# Volume per atom, minimum direct gap and density of crystals of space group C2/c

Below are the volume per atom, minimum direct gap and density of 8 crystals of space group C2/c, all computed with PBE+D3(BJ) using VASP.

\begin{tabular}{lrrr}
\hline
crystal & volume per atom (Å³) & minimum direct gap (eV) & density (g/cm³) \\
\hline
ZrI4 & 39.28 & 1.741 & 5.06 \\
TiBr4 & 29.05 & 1.771 & 4.20 \\
Bi2Se3 & 27.75 & 0.713 & 7.84 \\
PdBr2 & 26.79 & 0.964 & 5.50 \\
SI2O6 & 16.48 & 1.984 & 4.27 \\
BiAsN2F2 & 15.63 & 2.216 & 6.19 \\
Li2TeO3 & 12.94 & 3.566 & 4.05 \\
Mg3Al2N4 & 10.66 & 2.908 & 3.17 \\
\hline
\end{tabular}

- Minimum direct gap and volume per atom mostly run opposite: a larger minimum direct gap usually comes with a smaller volume per atom.
- Not all crystals follow this. ZrI4 has a larger minimum direct gap than Bi2Se3 (1.741 eV against 0.713 eV) but a larger volume per atom (39.28 Å³ against 27.75 Å³).
- The minimum direct gap ranges from 0.713 eV for Bi2Se3 to 3.566 eV for Li2TeO3.